### Mean nearest-neighbour distance and bulk modulus of crystals that contain oxygen: calculated values

For 8 crystals that contain oxygen, the mean nearest-neighbour distance and bulk modulus were calculated with optB86b-vdW, using VASP. The results are collected in the following table.

| crystal | mean nearest-neighbour distance (Å) | bulk modulus (GPa) |
|---|---|---|
| Sr3SnO (Pm-3m) | 2.7744 | 49 |
| Mg3ZnO4 (Cmmm) | 2.1075 | 164 |
| MgZnO2 (P3m1) | 1.9829 | 129 |
| Ca3SnO (Pm-3m) | 2.5955 | 60 |
| MgO (rock salt) | 2.1106 | 160 |
| ZnO (rock salt) | 2.1512 | 177 |
| Ba2TiSnO6 (Fm-3m) | 2.1719 | 160 |
| SnPb3O (Pm-3m) | 2.7220 | 60 |

The highest bulk modulus in the table was that of ZnO, 177 GPa, and the lowest was that of Sr3SnO, 49 GPa. Where the bulk modulus was higher, the mean nearest-neighbour distance was mostly smaller. One exception was ZnO: its bulk modulus was higher than that of MgZnO2 (177 GPa against 129 GPa), yet its mean nearest-neighbour distance, 2.1512 Å, was larger than the 1.9829 Å of MgZnO2. Splitting the table into the 4 crystals that contain tin and the rest gave mean values of the bulk modulus of 82 GPa and 158 GPa, respectively.